### Point defects in crystals that contain tellurium: defect formation energy and maximum shift of a host atom

Here are 11 point defects in crystals that contain tellurium. Their defect formation energy and maximum shift of a host atom were calculated with SevenNet-l3i5 in SevenNet 0.13.0.

\begin{tabular}{lrrrr}
\hline
crystal & crystal structure & defect & defect formation energy (eV) & max. shift of a host atom (Å) \\
\hline
Zn4CdTeSe4 & R3m & Li interstitial, cell of 31 atoms & -0.98 & 0.17 \\
AgAuTe4 & P2/c & Ag-on-Au antisite, cell of 24 atoms & 0.26 & 0.10 \\
Mg3TeC & Pm-3m & C vacancy, cell of 39 atoms & 0.77 & 0.05 \\
Pb3Te2S & I4/mmm & Pb vacancy (next to 1 S and 5 Te), cell of 29 atoms & 0.92 & 0.36 \\
Pt2TeSe3 & – & Pt vacancy (next to 3 Se and 3 Te), sheet, cell of 23 atoms & 1.81 & 1.14 \\
GeTe & R3m & Te vacancy, cell of 31 atoms & 2.04 & 0.84 \\
NaSbTeSe & R3m & Se-on-Na antisite, cell of 28 atoms & 2.14 & 0.39 \\
MgCdTe2 & R3m & Te vacancy (next to 3 Cd and 1 Mg), cell of 27 atoms & 2.51 & 0.96 \\
Zn3Cd2Te2S3 & R3m & Zn vacancy (site 2 of 3), cell of 29 atoms & 2.53 & 0.31 \\
Mo3Te2S4 & – & S vacancy (site 3 of 4), sheet, cell of 26 atoms & 2.81 & 0.12 \\
RuTeSe & Pmn2\_1 & Ru-on-Se antisite, cell of 24 atoms & 2.93 & 0.09 \\
\hline
\end{tabular}

The Pt vacancy in Pt2TeSe3 has the largest maximum shift of a host atom (1.14 Å), the C vacancy in Mg3TeC the smallest (0.05 Å). There is no clear relation between the defect formation energy and the maximum shift of a host atom in this table. Similar defect formation energy does not mean similar maximum shift of a host atom: the Te vacancy in MgCdTe2 and the Zn vacancy in Zn3Cd2Te2S3 have 2.51 eV and 2.53 eV, but 0.96 Å and 0.31 Å.

Energies refer to neutral defects, and the pure elements serve as the reservoir for exchanged atoms.